For 6 silver-doped crystals that contain nitrogen, we calculated the change in volume per atom and distance to the site's neighbours with MACE-MPA-0 in MACE, and the results are collected below.

```
crystal,crystal structure,defect,change in volume (%),mean distance to neighbours (Å)
Sr2ZnN2,I4/mmm,"Ag-doped, cell of 25 atoms",0.749,2.0591
ZnGeN2,Pna2_1,"Ag-doped, cell of 32 atoms",1.188,2.2405
MoN,P6_3/mmc,"Ag-doped, cell of 32 atoms",1.662,2.2929
LiSiNO,Pca2_1,"Ag-doped, cell of 32 atoms",4.026,2.2962
Mg2PN3,Cmc2_1,"Ag-doped, cell of 48 atoms",1.133,2.2991
Li3FeN2,Ibam,"Ag-doped, cell of 24 atoms",4.991,2.4228
```

Of all the entries, Ag-doped Li3FeN2 comes out with the largest change in volume per atom (4.991 %) and Ag-doped Sr2ZnN2 with the smallest change in volume per atom (0.749 %). On the whole, crystals with a larger distance to the site's neighbours also have a larger change in volume per atom, though the trend is not strict. One exception is Ag-doped Mg2PN3 against Ag-doped MoN: Ag-doped Mg2PN3 has the larger distance to the site's neighbours (2.2991 Å against 2.2929 Å), yet its change in volume per atom is smaller, at 1.133 % compared with 1.662 %. Ag-doped MoN and Ag-doped LiSiNO have almost the same distance to the site's neighbours (2.2929 Å and 2.2962 Å), but their change in volume per atom differs clearly: 1.662 % against 4.026 %.